We calculated the density, mean nearest-neighbour distance and density of states near the Fermi level for 11 crystals of space group P4/mmm, using PBEsol in GPAW, and collected the results in the table that follows.

```
crystal    density (g/cm³)  mean nearest-neighbour distance (Å)  DOS within 0.2 eV of the Fermi level (states/eV per atom)
ZnCdTe2                7.2                               2.9165                                                        0.5
LaZnPt2               13.2                               2.8014                                                        0.4
ZnPbSeS                7.1                               2.7889                                                        0.2
Zr2NiPt               10.6                               2.7888                                                        1.1
ScSb2S4I               3.7                               2.6771                                                        0.2
NbW                   13.7                               2.6674                                                        0.6
GaFe2Au               11.6                               2.6084                                                        0.7
Al2Rh                  5.2                               2.5360                                                        0.4
CoCu3                  9.3                               2.4734                                                        0.7
Ni4PtSi5               8.1                               2.4560                                                        0.3
NbSn2BiO6              7.2                               2.2035                                                        0.3
```

There is a tendency here: where the density is higher, the density of states near the Fermi level is usually higher too. An exception is LaZnPt2: its density is higher than that of CoCu3 (13.2 g/cm³ against 9.3 g/cm³), yet its density of states near the Fermi level is lower (0.4 states/eV per atom against 0.7 states/eV per atom). Keep in mind that the calculations say nothing about whether each crystal can be made, and some of these exist only on paper.